Listed here are 11 films with (10-10) faces that contain nitrogen together with their work function and density of states near the Fermi level, each obtained from a PBE calculation in CP2K. Before these calculations, each structure was relaxed with PBEsol.

```
crystal,crystal structure,film,work function (eV),DOS within 0.2 eV of the Fermi level (states/eV per atom)
Re2N(10-10),P6_3/mmc,7.4 Å,5.449,0.639
ZrV2N3(10-10),P-3m1,10.4 Å,4.371,0.597
Zr2CN(10-10),R-3m,4.7 Å,4.107,0.548
TiMoN2(10-10),P-3m1,4.9 Å,4.373,0.521
ZrTi2N3(10-10),P-3m1,10.6 Å,3.957,0.486
YSc2N3(10-10),P-3m1,5.6 Å,3.724,0.464
TaNbN2(10-10),–,"10 Å, N at the surface",4.157,0.407
WMoN2(10-10),P-3m1,7.3 Å,4.567,0.394
HfN(10-10),NiAs type,8.1 Å,3.694,0.325
HfWN2(10-10),P-3m1,10.1 Å,3.081,0.324
LuSc2N3(10-10),P-3m1,8.4 Å,3.658,0.281
```

The highest density of states near the Fermi level in the set belongs to Re2N(10-10) (0.639 states/eV per atom), and the lowest belongs to LuSc2N3(10-10) (0.281 states/eV per atom). The work function and the density of states near the Fermi level move largely in step, and a higher density of states near the Fermi level is found mostly among the crystals whose work function is larger. Among the crystals that break the pattern are WMoN2(10-10) and Zr2CN(10-10), where a larger work function for WMoN2(10-10) (4.567 eV against 4.107 eV) goes with a lower density of states near the Fermi level (0.394 states/eV per atom against 0.548 states/eV per atom). The same pattern is broken again by TaNbN2(10-10) and ZrTi2N3(10-10). Here TaNbN2(10-10) shows the larger work function (4.157 eV, while ZrTi2N3(10-10) has 3.957 eV), and still the density of states near the Fermi level of TaNbN2(10-10), 0.407 states/eV per atom, is lower than the 0.486 states/eV per atom of ZrTi2N3(10-10). Although YSc2N3(10-10) and LuSc2N3(10-10) are almost equal in work function (3.724 eV and 3.658 eV), they differ markedly in density of states near the Fermi level (0.464 states/eV per atom and 0.281 states/eV per atom). The 3 crystals that contain zirconium have a mean density of states near the Fermi level of 0.544 states/eV per atom, while the remaining ones average 0.419 states/eV per atom.